## Results for point defects in crystals that contain niobium: maximum shift of a host atom and outward shift of the neighbours

Calculations with PBEsol in Quantum ESPRESSO provided the maximum shift of a host atom and outward shift of the neighbours of 12 point defects in crystals that contain niobium, which are listed in the table below.

\begin{tabular}{lrrrr}
\hline
crystal & crystal structure & defect & max. shift of a host atom (Å) & mean outward shift of neighbours (Å) \\
\hline
NbS2 & – & Nb vacancy, sheet, cell of 35 atoms & 0.15 & 0.15 \\
TiNb2VN4 & P-3m1 & V vacancy, cell of 31 atoms & 0.12 & 0.07 \\
HfNbCN & P4/mmm & N vacancy, +1.5\% biaxial strain in the (001) plane, cell of 31 atoms & 0.07 & 0.05 \\
TaNbAs2 & Imm2 & Ta-on-Nb antisite, −2.4\% biaxial strain in the (001) plane, cell of 36 atoms & 0.01 & 0.00 \\
LaYNb2O8 & C2 & La-on-Nb antisite (site 2 of 2), cell of 24 atoms & 0.57 & 0.39 \\
Ti3NbO8 & Cmmm & Ti vacancy (site 2 of 2), cell of 23 atoms & 0.18 & 0.14 \\
Nb5Se4 & I4/m & Nb vacancy (12-fold site), cell of 26 atoms & 0.08 & -0.01 \\
BaSrZrNbO6 & F-43m & Ba vacancy, cell of 39 atoms & 0.08 & 0.07 \\
ZrNbCN & R3m & C-on-N antisite, cell of 28 atoms & 0.04 & -0.02 \\
TiTaNb2Si4 & Pmm2 & Ti-on-Nb antisite (next to 6 Si and 4 Ti), cell of 32 atoms & 0.08 & -0.03 \\
NbBO4 & I4\_1/amd & B vacancy, cell of 35 atoms & 0.07 & 0.07 \\
Ta3NbO10 & Pm & O vacancy (site 8 of 10), cell of 27 atoms & 1.22 & 0.80 \\
\hline
\end{tabular}

In general, a larger maximum shift of a host atom goes with a larger outward shift of the neighbours, although the trend is not strict. The Ti-on-Nb antisite in TiTaNb2Si4 and the Ta-on-Nb antisite in TaNbAs2 run against this tendency. The Ti-on-Nb antisite in TiTaNb2Si4 has the larger maximum shift of a host atom of the two (0.08 Å and 0.01 Å), while its outward shift of the neighbours is smaller (−0.03 Å and 0.00 Å).

The mean outward shift of the neighbours is 0.29 Å among the 5 crystals that contain oxygen and 0.03 Å among the others. Among these crystals, the O vacancy in Ta3NbO10 has the largest outward shift of the neighbours, at 0.80 Å, and the Ti-on-Nb antisite in TiTaNb2Si4 the smallest, at −0.03 Å.